# Crystals that contain antimony: volume per atom and density

What follows is a table of volume per atom and density for 9 crystals that contain antimony, computed with PBE in CP2K 2026.2. The mean atomic mass is not a result of the calculations. It follows directly from the formula.

```json
[
  {"crystal": "Al4SbP3", "structure": "Amm2", "mean atomic mass (u)": 40, "volume per atom (Å³)": 23.02, "density (g/cm³)": 2.91},
  {"crystal": "B4Sb2PN", "structure": "R3m", "mean atomic mass (u)": 41, "volume per atom (Å³)": 13.90, "density (g/cm³)": 4.96},
  {"crystal": "Ga2InSb2P", "structure": "Imm2", "mean atomic mass (u)": 88, "volume per atom (Å³)": 28.98, "density (g/cm³)": 5.05},
  {"crystal": "TaV2SbO10", "structure": "P4", "mean atomic mass (u)": 40, "volume per atom (Å³)": 13.25, "density (g/cm³)": 5.05},
  {"crystal": "Ga3SbAs2", "structure": "Imm2", "mean atomic mass (u)": 80, "volume per atom (Å³)": 26.01, "density (g/cm³)": 5.12},
  {"crystal": "Ga3Sb2As", "structure": "I-4m2", "mean atomic mass (u)": 88, "volume per atom (Å³)": 28.14, "density (g/cm³)": 5.19},
  {"crystal": "BaSrPt2Sb6", "structure": "Amm2", "mean atomic mass (u)": 135, "volume per atom (Å³)": 28.89, "density (g/cm³)": 7.73},
  {"crystal": "LaAgBiSb", "structure": "P4/nmm", "mean atomic mass (u)": 144, "volume per atom (Å³)": 28.27, "density (g/cm³)": 8.48},
  {"crystal": "HfSb", "structure": "CsCl type", "mean atomic mass (u)": 150, "volume per atom (Å³)": 22.52, "density (g/cm³)": 11.07}
]
```

The density ranges from 2.91 g/cm³ for Al4SbP3 up to 11.07 g/cm³ for HfSb. On the whole, the density goes up with the mean atomic mass: where the mean atomic mass is higher, the density is mostly higher too. The tendency does not hold for B4Sb2PN and TaV2SbO10. Although B4Sb2PN has a higher mean atomic mass (41 u against 40 u), its density (4.96 g/cm³) is lower than that of TaV2SbO10 (5.05 g/cm³). If you separate out the 3 crystals that contain phosphorus, their mean density is 4.31 g/cm³, compared with 7.11 g/cm³ for the rest. Volumes from PBE usually come out slightly larger than measured, so the densities are slightly too low.